None of the values in this table are measured. The change in volume per atom and substitution energy of these 6 antimony-doped crystals that contain carbon come from PET-OMat-S+D3(BJ) calculations carried out in UPET.

| crystal | crystal structure | defect | change in volume (%) | substitution energy (eV) |
|---|---|---|---|---|
| SiPbC2 | R3m | Sb-doped, −1% biaxial strain in the (0001) plane, cell of 28 atoms | -0.635 | -1.2 |
| Si5SnC6 | R3 | Sb-doped, cell of 48 atoms | -0.233 | 0.7 |
| Si3GeC4 | P-43m | Sb-doped, cell of 32 atoms | 1.649 | 2.0 |
| TiSiC2 | P3m1 | Sb-doped, cell of 32 atoms | 2.591 | 2.2 |
| Zr3Si5C8 | P-4 | Sb-doped, cell of 32 atoms | 2.617 | 1.9 |
| SiC | P6_3mc | Sb-doped, cell of 32 atoms | 2.645 | 3.6 |

If we sort the table by substitution energy, Sb-doped SiC comes out on top with 3.6 eV and Sb-doped SiPbC2 at the bottom with -1.2 eV. On the whole, substitution energy and change in volume per atom move in the same direction here. Crystals with a higher substitution energy mostly show a larger change in volume per atom. The tendency does not hold everywhere. Take Sb-doped Si3GeC4 and Sb-doped Zr3Si5C8: Sb-doped Si3GeC4 has the higher substitution energy, 2.0 eV against 1.9 eV, but its change in volume per atom of 1.649 % is smaller than the 2.617 % of Sb-doped Zr3Si5C8.